## Density, band gap and formation energy in crystals of three elements, computed values

Using the unnamed code with HSE06, density, band gap and formation energy were calculated for 9 crystals of three elements. The table gives the results.

```
crystal   structure  density (g/cm³)  band gap (eV)  formation energy (eV/atom)
YScO3        Pmn2_1             5.20            3.7                      -3.563
ZrTi2C3        Immm             5.61            0.0                      -0.944
GaAgTe2       I-42d             5.82            1.2                      -0.402
TiNbSi        P-62m             5.97            0.0                      -0.784
NbW2Si6        C222             8.52            0.0                      -0.408
HfNb5B4        P4/m             8.89            0.0                      -0.709
Ru2SiGe        P2_1             9.35            0.6                      -0.647
Pt4GeSe5       R-3m            11.29            0.0                      -0.078
TiAu4Pt4         Cm            18.49            0.0                      -0.345
```

The density mostly follows the formation energy: the higher the one, the higher the other, with some exceptions. Compare GaAgTe2 with HfNb5B4. The formation energy of GaAgTe2 is -0.402 eV/atom, that of HfNb5B4 -0.709 eV/atom, and yet the density of GaAgTe2 (5.82 g/cm³) is lower than that of HfNb5B4 (8.89 g/cm³).